The values below are calculated with PBE in VASP 6.6.1 and cover the outward shift of the neighbours and maximum shift of a host atom of 16 aluminium vacancies.

```
crystal    crystal structure                                                                  defect  mean outward shift of neighbours (Å)  max. shift of a host atom (Å)
AlInO3                   R3c                                            Al vacancy, cell of 39 atoms                                 0.196                          0.296
Al5InN6                   Cm                              Al vacancy (site 5 of 5), cell of 35 atoms                                 0.283                          0.307
AlAg3             Cu3Au type                                            Al vacancy, cell of 31 atoms                                -0.009                          0.009
Al2O3                   R-3c                                            Al vacancy, cell of 39 atoms                                 0.163                          0.225
AlGaInN3                P3m1                              Al vacancy (site 1 of 2), cell of 35 atoms                                 0.386                          0.425
AlGaIn2O6                 R3                                            Al vacancy, cell of 39 atoms                                 0.240                          0.292
Al2SbP                   R3m                     Al vacancy (next to 1 P and 3 Sb), cell of 27 atoms                                -0.334                          0.442
AlMo3                  Pm-3n                                            Al vacancy, cell of 31 atoms                                -0.047                          0.048
Ti4Al2CN               P-3m1                                            Al vacancy, cell of 31 atoms                                -0.001                          0.039
TaAl10W                 P312                              Al vacancy (site 1 of 5), cell of 35 atoms                                -0.021                          0.060
LaAl2Pb2               P-3m1                                            Al vacancy, cell of 29 atoms                                -0.015                          0.418
LuAl3O6                   Cm                              Al vacancy (site 2 of 3), cell of 29 atoms                                 0.323                          0.843
YAlIn2N4                P3m1  Al vacancy, +1.5% biaxial strain in the (0001) plane, cell of 31 atoms                                 0.188                          0.427
Al5W                  P6_322                              Al vacancy (site 2 of 3), cell of 35 atoms                                -0.026                          0.146
ScAlSb2                  R3m                                            Al vacancy, cell of 27 atoms                                -0.103                          0.638
TaAl                    R-3m                                            Al vacancy, cell of 31 atoms                                -0.007                          0.033
```

We find no clear connection between the outward shift of the neighbours and the maximum shift of a host atom of these crystals. With 0.843 Å, the Al vacancy in LuAl3O6 tops the table in maximum shift of a host atom, and the Al vacancy in AlAg3 comes last with 0.009 Å.